## Computed mean nearest-neighbour distance and formation energy of crystals of space group P-6m2

The mean nearest-neighbour distance and formation energy in the following table were computed in SIESTA with LDA, for 7 crystals of space group P-6m2.

| crystal | mean nearest-neighbour distance (Å) | formation energy (eV/atom) |
|---|---|---|
| Ag3Sn | 2.85 | 0.117 |
| LiMg7 | 3.07 | -0.017 |
| PtMoTe2Se2 | 2.64 | -0.257 |
| ZnPbS2 | 2.65 | -0.356 |
| Mo2Te3Se | 2.65 | -0.357 |
| TaNbC2 | 2.12 | -0.463 |
| MoSnS4 | 2.50 | -0.588 |

Ag3Sn has the highest formation energy in the table, 0.117 eV/atom, and MoSnS4 the lowest, -0.588 eV/atom. As a rule, a larger mean nearest-neighbour distance goes with a higher formation energy in this table, with some exceptions. Compare Mo2Te3Se and PtMoTe2Se2: the mean nearest-neighbour distance is larger for Mo2Te3Se (2.65 Å, against 2.64 Å), but the formation energy is lower (-0.357 eV/atom, against -0.257 eV/atom). For the 3 crystals that contain molybdenum, the average formation energy is -0.401 eV/atom. For all the others it is -0.180 eV/atom.